Below are minimum direct gap and ionisation energy for 11 films with (11-20) faces, as obtained from calculations with revPBE in VASP. Structures used here come from an earlier relaxation with PBEsol.

| crystal | crystal structure | film | minimum direct gap (eV) | ionisation energy (eV) |
|---|---|---|---|---|
| ZrSiC2(11-20) | R3m | 9.9 Å | 0.921 | 3.5 |
| Si2GeSn(11-20) | R3m | 4.1 Å, H-capped | 2.061 | 4.9 |
| AsP(11-20) | – | 9 Å, As at the surface | 0.195 | 4.8 |
| GaAlAs2(11-20) | R3m | 8.0 Å | 1.522 | 5.1 |
| GeSn2Te2Se(11-20) | P3m1 | 4.3 Å | 0.918 | 4.5 |
| YNbSN2(11-20) | P-6m2 | 7.3 Å | 0.788 | 5.4 |
| GeSn2C(11-20) | R3m | 7.8 Å | 0.355 | 4.1 |
| ScAlN2(11-20) | P3m1 | 6.7 Å | 2.275 | 4.2 |
| CdHgTeS(11-20) | R3m | 8.7 Å | 1.218 | 5.2 |
| Al2AsP(11-20) | R3m | 13.8 Å | 1.287 | 5.4 |
| Si2GeC(11-20) | R3m | 3.5 Å | 1.067 | 4.9 |

Ionisation energy and minimum direct gap show no consistent connection in these data.